## Crystals of space group P-6 that contain germanium: lattice parameter c and formation energy

Using GPAW with r2SCAN, we calculated the lattice parameter c and formation energy of 6 crystals of space group P-6 that contain germanium. The results are tabulated here.

| crystal | c (Å) | formation energy (eV/atom) |
|---|---|---|
| Pd6SiGe2 | 3.540 | -0.5723 |
| Ti3Co3Si2Ge | 3.700 | -0.6871 |
| Pt6SiGe2 | 3.600 | -0.4616 |
| Ge3Sn3N8 | 3.244 | 0.0674 |
| Pt6Si2Ge | 3.621 | -0.5607 |
| Hf3Rh3SiGe2 | 3.934 | -0.9808 |

The data show a tendency for lattice parameter c to be smaller where formation energy is higher. For Pt6SiGe2 and Pd6SiGe2, the trend is reversed: -0.4616 eV/atom against -0.5723 eV/atom in formation energy, but 3.600 Å against 3.540 Å in lattice parameter c, so the lattice parameter c of Pt6SiGe2 is larger.